## Computed effective electron mass, band gap and maximum zone-centre phonon frequency without LO shift in crystals that contain selenium

I ran SG4 calculations in VASP 6.6.1 for 6 crystals that contain selenium, and the table gives the resulting effective electron mass, band gap and maximum zone-centre phonon frequency without LO shift. The mean atomic mass did not need a calculation and simply followed from the chemical formula.

| crystal | structure | electron mass (mₑ) | mean atomic mass (u) | band gap (eV) | max. phonon at Γ, no LO shift (cm⁻¹) |
|---|---|---|---|---|---|
| Ba2HfSe2S2 | I4/mmm | 0.23 | 96.46 | 0.47 | 362.9 |
| Ga3CuP2Se2 | P-4m2 | 0.08 | 61.58 | 0.50 | 364.8 |
| InCu2BSe4 | I-4 | 0.08 | 71.08 | 0.61 | 538.1 |
| AlAuSeS | I2_12_12_1 | 0.14 | 83.75 | 0.68 | 414.0 |
| ScCuSe2 | I-42d | 1.01 | 66.61 | 1.05 | 282.4 |
| AlAgSeS | I2_12_12_1 | 0.17 | 61.47 | 1.49 | 425.0 |

InCu2BSe4 had the highest maximum zone-centre phonon frequency without LO shift in the table (538.1 cm⁻¹), and ScCuSe2 had the lowest maximum zone-centre phonon frequency without LO shift (282.4 cm⁻¹). There was a general tendency for a higher maximum zone-centre phonon frequency without LO shift to go with a smaller effective electron mass. One exception was AlAgSeS: its maximum zone-centre phonon frequency without LO shift was higher than that of Ga3CuP2Se2 (425.0 cm⁻¹ against 364.8 cm⁻¹), yet its effective electron mass was larger (0.17 mₑ against 0.08 mₑ). Whether all of these crystals can be made was not something the calculations could show, and a few exist only on paper.